## Calculated net spin moment per atom, degree of spin polarisation near the Fermi level, Fermi velocity and formation energy of crystals that contain vanadium

For 10 crystals that contain vanadium, the table gives net spin moment per atom, degree of spin polarisation near the Fermi level, Fermi velocity and formation energy as calculated with r2SCAN in the unnamed plane-wave code.

```
crystal,net moment per atom (μB),degree of spin polarisation (%),mean Fermi velocity (×10⁵ m/s),formation energy (eV/atom)
VSnO2 (R-3m),0.5,70.4,4.7,-1.8754
VRh (CsCl type),1.0,78.0,3.3,-0.2986
VFeRu2 (Heusler),1.2,25.8,4.3,-0.2218
VPbO2 (R-3m),0.5,85.7,3.0,-1.8396
LiVS2 (P-3m1),0.5,100.0,1.1,-1.3767
VAl2 (I4/mmm),0.3,23.6,3.4,-0.1234
VAu3 (Cu3Au type),0.9,44.1,3.4,-0.0001
VCuS2 (P-3m1),0.5,99.3,1.6,-0.7946
VCd3 (I4/mmm),0.8,23.6,4.1,0.1787
VAlAsN (P3m1),0.5,65.5,4.0,-0.5192
```

Looking at the Fermi velocity alone, the range runs from 1.1 ×10⁵ m/s for LiVS2 to 4.7 ×10⁵ m/s for VSnO2. In most cases, the Fermi velocity is lower where the degree of spin polarisation near the Fermi level is higher. Against the trend, the Fermi velocity of VSnO2 (4.7 ×10⁵ m/s) is higher than that of VAl2 (3.4 ×10⁵ m/s), even though the degree of spin polarisation near the Fermi level of VSnO2 is higher, 70.4 % against 23.6 %.